## Elastic constant C33, elastic constant C13 and Young's modulus of crystals of space group P-4m2

Below are 9 crystals of space group P-4m2 with their elastic constant C33, elastic constant C13 and Young's modulus, all computed at the r2SCAN+D3(BJ) level using VASP.

\begin{tabular}{lrrr}
\hline
crystal & C33 (GPa) & C13 (GPa) & Young's modulus (GPa) \\
\hline
InBN2 & 448.67 & 158.57 & 296.1 \\
Ga2AsP & 111.16 & 55.34 & 130.7 \\
Ga2SbAs & 112.40 & 44.53 & 99.5 \\
Al2SbAs & 101.69 & 49.30 & 96.2 \\
In2AsP & 93.64 & 51.82 & 83.2 \\
In2SbAs & 73.12 & 40.59 & 63.2 \\
Cd2SeS & 69.93 & 53.28 & 43.0 \\
HgCdSe2 & 62.44 & 48.14 & 38.6 \\
Hg2SeS & 66.26 & 52.23 & 32.8 \\
\hline
\end{tabular}

Broadly, a higher elastic constant C33 goes with a higher Young's modulus in this set. Despite an elastic constant C33 of 112.40 GPa, higher than the 111.16 GPa of Ga2AsP, Ga2SbAs has a Young's modulus of 99.5 GPa, which is lower than the 130.7 GPa of Ga2AsP. Of all entries, InBN2 has the highest Young's modulus, at 296.1 GPa, and Hg2SeS the lowest, at 32.8 GPa.